### Calculated mean nearest-neighbour distance and density for crystals that contain gold

We calculated mean nearest-neighbour distance and density for 13 crystals that contain gold with EAM in LAMMPS, and the results are collected in the table below. Mean atomic mass is listed for reference only. It comes from the formula, not from the calculations.

```json
[
  {"crystal": "AuPb4", "structure": "Ccce", "mean nearest-neighbour distance (Å)": 2.992, "mean atomic mass (u)": 205, "density (g/cm³)": 11.432},
  {"crystal": "AuW3", "structure": "Fm-3m", "mean nearest-neighbour distance (Å)": 2.804, "mean atomic mass (u)": 187, "density (g/cm³)": 18.304},
  {"crystal": "AgAu4", "structure": "P-1", "mean nearest-neighbour distance (Å)": 2.850, "mean atomic mass (u)": 179, "density (g/cm³)": 17.630},
  {"crystal": "AgAu3", "structure": "P-3m1", "mean nearest-neighbour distance (Å)": 2.870, "mean atomic mass (u)": 175, "density (g/cm³)": 17.128},
  {"crystal": "Au3Mo", "structure": "Fm-3m", "mean nearest-neighbour distance (Å)": 2.815, "mean atomic mass (u)": 172, "density (g/cm³)": 16.599},
  {"crystal": "AgAu2PdPt2", "structure": "Amm2", "mean nearest-neighbour distance (Å)": 2.774, "mean atomic mass (u)": 166, "density (g/cm³)": 17.444},
  {"crystal": "Mg3Au8Pd", "structure": "P-4m2", "mean nearest-neighbour distance (Å)": 2.801, "mean atomic mass (u)": 146, "density (g/cm³)": 13.270},
  {"crystal": "CuAgAu2", "structure": "Heusler", "mean nearest-neighbour distance (Å)": 2.740, "mean atomic mass (u)": 141, "density (g/cm³)": 14.814},
  {"crystal": "Ag3Au", "structure": "C2/m", "mean nearest-neighbour distance (Å)": 2.846, "mean atomic mass (u)": 130, "density (g/cm³)": 12.774},
  {"crystal": "Ag3Au", "structure": "I4/mmm", "mean nearest-neighbour distance (Å)": 2.875, "mean atomic mass (u)": 130, "density (g/cm³)": 12.857},
  {"crystal": "Fe2Co3Au3", "structure": "Pmmm", "mean nearest-neighbour distance (Å)": 2.615, "mean atomic mass (u)": 110, "density (g/cm³)": 13.627},
  {"crystal": "Al2Cu2Ag2Au3", "structure": "P3m1", "mean nearest-neighbour distance (Å)": 2.669, "mean atomic mass (u)": 110, "density (g/cm³)": 11.322},
  {"crystal": "CoCuAu", "structure": "P3m1", "mean nearest-neighbour distance (Å)": 2.589, "mean atomic mass (u)": 106, "density (g/cm³)": 12.999}
]
```

Sorting by mean atomic mass mostly sorts by mean nearest-neighbour distance as well: crystals with a higher mean atomic mass generally show a larger mean nearest-neighbour distance. The trend breaks for AuW3 and Ag3Au (I4/mmm). With 187 u against 130 u, the mean atomic mass of AuW3 is higher, while its mean nearest-neighbour distance of 2.804 Å is smaller than the 2.875 Å of Ag3Au (I4/mmm).